We calculated the shear modulus, elastic constant C33 and bulk modulus of 9 crystals of three elements at the PET-OMat-S level with UPET. The values are listed in the table below. Unlike the other columns, the mean atomic mass is obtained from the formula alone and not from the calculations.

```
crystal    structure  shear modulus (GPa)  mean atomic mass (u)  C33 (GPa)  bulk modulus (GPa)
CrWO6         P4/mmm                 98.5                 41.48        362                 141
CuPtTe2       P4/mmm                 18.5                128.46        178                  91
Hf2CN         P4/mmm                175.6                 95.75        535                 248
Ni3Cu7Ag2      P-4m2                 47.2                 69.72        178                 146
Mg6Te5Se        P31m                 12.9                 71.90         60                  37
Mg3Pt3As4      P-43m                 13.7                 95.78        113                  80
ScVHg           I4mm                 33.1                 98.83         98                  91
GdV2Ge2       I4/mmm                 48.6                 80.88        219                 112
MgZr11Si8       P4/m                 82.8                 62.62        187                 122
```

The elastic constant C33 and the shear modulus are positively correlated in this set, in that a higher elastic constant C33 usually goes together with a higher shear modulus. A comparison of CuPtTe2 and ScVHg runs against this tendency. CuPtTe2 has the higher elastic constant C33 of the two (178 GPa against 98 GPa), while its shear modulus (18.5 GPa) is lower than that of ScVHg (33.1 GPa). The values of shear modulus span the interval between 12.9 GPa, for Mg6Te5Se, and 175.6 GPa, for Hf2CN.